The table below lists the elastic constant C33, elastic constant C44 and longitudinal speed of sound of 15 crystals that contain aluminium. I calculated all values with SevenNet-l3i5 in SevenNet 0.13.0.

| crystal | C33 (GPa) | C44 (GPa) | longitudinal speed of sound (km/s) |
|---|---|---|---|
| AlGaIn2Se6 (R3) | 92.3 | 6.75 | 3.732 |
| Ta3Nb3AlPt (R3) | 242.3 | 56.85 | 4.556 |
| AlCoAgPt (P4mm) | 222.4 | 58.17 | 4.671 |
| AlInAsP (P3m1) | 126.0 | 27.65 | 5.067 |
| AlGa4InP6 (P3m1) | 147.0 | 30.42 | 5.523 |
| Al2Co3Cu3 (R-3m) | 316.6 | 38.80 | 5.595 |
| Ti3Ta3Al2C4 (P3m1) | 281.8 | 79.47 | 6.009 |
| Al5Ni (P4/mmm) | 121.2 | 19.70 | 6.274 |
| La3Al2RuO9 (P4/mmm) | 277.9 | 49.89 | 6.373 |
| Al4AsP3 (P-4m2) | 116.9 | 53.00 | 7.103 |
| La2YAl3O9 (P-3m1) | 382.9 | 66.53 | 7.349 |
| LuAl3O6 (R3) | 303.7 | 98.67 | 7.373 |
| AlBP2 (R3m) | 239.0 | 53.42 | 7.928 |
| NaAlO2 (R-3m) | 274.6 | 62.89 | 8.594 |
| Sc2AlN3 (P-3m1) | 436.8 | 104.09 | 9.031 |

A higher elastic constant C33 tends to come with a higher elastic constant C44 here, although the pattern is not strict. There are exceptions, such as Al2Co3Cu3 and AlCoAgPt: Al2Co3Cu3 has the higher elastic constant C33 (316.6 GPa against 222.4 GPa), yet its elastic constant C44 is lower (38.80 GPa against 58.17 GPa). I split the table into the 3 crystals that contain indium and the remaining ones. Their mean elastic constants C44 are 21.61 GPa and 61.79 GPa. Keep in mind that these calculations say nothing about whether each crystal can actually be made. Some are known only on paper.